The table below lists the density of states near the Fermi level and Fermi velocity of 9 crystals with the rock-salt structure. All values were calculated with LDA in FLEUR. These calculations were performed on structures relaxed in advance with PBE.

| crystal | DOS within 0.2 eV of the Fermi level (states/eV per atom) | mean Fermi velocity (×10⁵ m/s) |
|---|---|---|
| ErSb | 8.39 | 0.428 |
| TiAs | 0.80 | 4.235 |
| LaSe | 0.65 | 6.372 |
| AlSb | 0.59 | 8.663 |
| NbN | 0.50 | 8.243 |
| AlAs | 0.43 | 7.367 |
| AlP | 0.35 | 6.577 |
| SiC | 0.16 | 4.953 |
| ZrC | 0.16 | 5.543 |

The Fermi velocity was highest for AlSb, at 8.663 ×10⁵ m/s, and lowest for ErSb, at 0.428 ×10⁵ m/s. Ordering the crystals by density of states near the Fermi level did not bring their Fermi velocity into any evident pattern.